## Films that contain nitrogen: calculated surface energy, electron affinity and ionisation energy

Calculations were carried out with GPAW 26.7.0 at the PBEsol level for 7 films that contain nitrogen. The surface energy, electron affinity and ionisation energy obtained are listed below.

| crystal | crystal structure | film | surface energy (J/m²) | electron affinity (eV) | ionisation energy (eV) |
|---|---|---|---|---|---|
| MgSnN2(11-20) | P3m1 | 5.1 Å | 1.49 | 4.86 | 5.189 |
| In2PN(11-20) | P3m1 | 9.5 Å | 0.45 | 4.75 | 5.065 |
| AlNO4(100) | P2_1 | 7.8 Å | -0.66 | 5.75 | 7.991 |
| GaAlN2(11-20) | P3m1 | 6.3 Å | 2.29 | 3.64 | 5.946 |
| YSc2N3(001) | Immm | 9.8 Å | 3.00 | 3.52 | 3.638 |
| ScAlN2(110) | P4/mmm | 12.9 Å | 1.16 | 2.53 | 3.686 |
| ScAl2InN4(11-20) | P3m1 | 5.0 Å | 1.69 | 3.62 | 4.693 |

Among the crystals listed, the electron affinity is largest for AlNO4(100), at 5.75 eV, and smallest for ScAlN2(110), at 2.53 eV. A tendency is observed for the electron affinity to be larger where the ionisation energy is higher.

A departure from this tendency is seen for GaAlN2(11-20) and MgSnN2(11-20). Although the ionisation energy of GaAlN2(11-20) (5.946 eV) is higher than that of MgSnN2(11-20) (5.189 eV), its electron affinity is smaller, at 3.64 eV against 4.86 eV. For the 3 entries that contain scandium, the electron affinity averages 3.22 eV. The remaining entries average 4.75 eV.